Crystals that contain carbon: exciton binding energy and refractive index at 589 nm with excitons

The table lists the exciton binding energy and refractive index at 589 nm with excitons of 9 crystals that contain carbon, calculated with HSE06+BSE in VASP. Prior to these calculations, all structures were relaxed with rVV10. Unlike the other columns, the mean atomic mass is determined by the composition alone and does not come from the calculations.

| crystal | mean atomic mass (u) | binding energy of the lowest direct exciton (eV) | refractive index at 589 nm, with excitons |
|---|---|---|---|
| H4CSN2 (P2_12_12) | 10 | 2.05 | 2.0 |
| GeH9C3I (P2_1/m) | 17 | 1.75 | 1.8 |
| H3CI (P2_1/c) | 28 | 1.40 | 2.0 |
| PbH9C3I (P2_1/m) | 27 | 0.87 | 2.3 |
| H3CCl (P2_1/c) | 10 | 2.46 | 1.7 |
| SnH9C3I (P2_1/m) | 21 | 1.45 | 1.9 |
| H4CN2O (P2_12_12) | 8 | 2.93 | 1.7 |
| H3CF (P2_1/c) | 7 | 3.57 | 1.5 |
| H3CBr (P2_1/c) | 19 | 2.04 | 1.8 |

Among the listed crystals, the exciton binding energy of H3CF is largest and that of PbH9C3I is smallest, with 3.57 eV and 0.87 eV respectively. In general, a larger exciton binding energy goes with a lower mean atomic mass in this table, although the relation does not hold for every pair. An exception to this tendency is H3CI: its exciton binding energy is larger than that of PbH9C3I (1.40 eV against 0.87 eV), yet its mean atomic mass is higher (28 u against 27 u). A steady fall of the exciton binding energy is found along the series H3CF 3.57 eV, H3CCl 2.46 eV, H3CBr 2.04 eV, H3CI 1.40 eV, in which a single element is replaced by the next one down its group.